The table below contains 11 crystals of space group R3m that contain carbon. For each of them it gives the elastic constant C33, formation energy, bulk modulus and shear modulus, which were calculated with PET-OMat-S using UPET.

| crystal | C33 (GPa) | formation energy (eV/atom) | bulk modulus (GPa) | shear modulus (GPa) |
|---|---|---|---|---|
| TiMoCN | 433.4 | -0.7575 | 271.7 | 137.9 |
| Hf2Ti2CN3 | 437.6 | -1.5841 | 249.4 | 156.3 |
| Nb4MoCN4 | 370.3 | -0.6950 | 235.3 | 81.7 |
| ZrWMoC2 | 374.2 | -0.2371 | 218.5 | 112.2 |
| TiCrCN | 401.2 | -0.7471 | 214.8 | 103.3 |
| MoSiC2 | 399.2 | 0.2546 | 201.7 | 66.3 |
| TiSi4C5 | 426.4 | -0.1851 | 192.4 | 120.4 |
| TiNbPC | 321.5 | -0.8114 | 191.6 | 112.3 |
| Si4Ge3SnC8 | 420.9 | 0.1670 | 174.3 | 144.8 |
| Si4PbC5 | 429.5 | 0.2501 | 170.3 | 132.8 |
| SiSnC2 | 382.1 | 0.4011 | 156.7 | 118.0 |

The bulk modulus and the formation energy tend to run in opposite directions here: a higher bulk modulus usually comes with a lower formation energy. Compare ZrWMoC2 with TiNbPC. Although ZrWMoC2 has the higher bulk modulus (218.5 GPa, against 191.6 GPa for TiNbPC), its formation energy of -0.2371 eV/atom is higher than the -0.8114 eV/atom of TiNbPC. The highest formation energy in the table belongs to SiSnC2, at 0.4011 eV/atom. The lowest belongs to Hf2Ti2CN3, at -1.5841 eV/atom.